**Calculated values of Debye temperature, shear modulus, Poisson's ratio and mean nearest-neighbour distance for crystals that contain selenium**

The following table holds the Debye temperature, shear modulus, Poisson's ratio and mean nearest-neighbour distance of 9 crystals that contain selenium. Each value was obtained from a PBE calculation in VASP 6.6.1.

| crystal | elastic Debye temperature (K) | shear modulus (GPa) | Poisson's ratio | mean nearest-neighbour distance (Å) |
|---|---|---|---|---|
| K8Te3Se (Pm-3m) | 161 | 7.12 | 0.2777 | 3.4608 |
| Rb8Se3S (Pm-3m) | 142 | 6.85 | 0.2921 | 3.4547 |
| Cd4Te3Se (P-43m) | 161 | 13.56 | 0.3458 | 2.7739 |
| Cd3Te2Se (Imm2) | 164 | 13.81 | 0.3388 | 2.7500 |
| CsAu3Se2 (P-3m1) | 65 | 2.81 | 0.3233 | 2.7109 |
| Rb2K2Se3S3 (Cm) | 162 | 7.28 | 0.2615 | 2.6869 |
| Na3SbSe2S2 (Fmm2) | 173 | 7.82 | 0.3099 | 2.6145 |
| Zn2Cd2TeSe3 (Pmm2) | 207 | 18.98 | 0.3219 | 2.5702 |
| ZnHgSeS (Pmm2) | 206 | 20.39 | 0.3314 | 2.4697 |

Crystals with a higher Debye temperature tend to have a smaller mean nearest-neighbour distance. Compare K8Te3Se with CsAu3Se2. The Debye temperature is 161 K for K8Te3Se and 65 K for CsAu3Se2. The mean nearest-neighbour distance, however, is 3.4608 Å for K8Te3Se and 2.7109 Å for CsAu3Se2, so it is larger for K8Te3Se. The mean nearest-neighbour distance is largest for K8Te3Se (3.4608 Å). It is smallest for ZnHgSeS (2.4697 Å).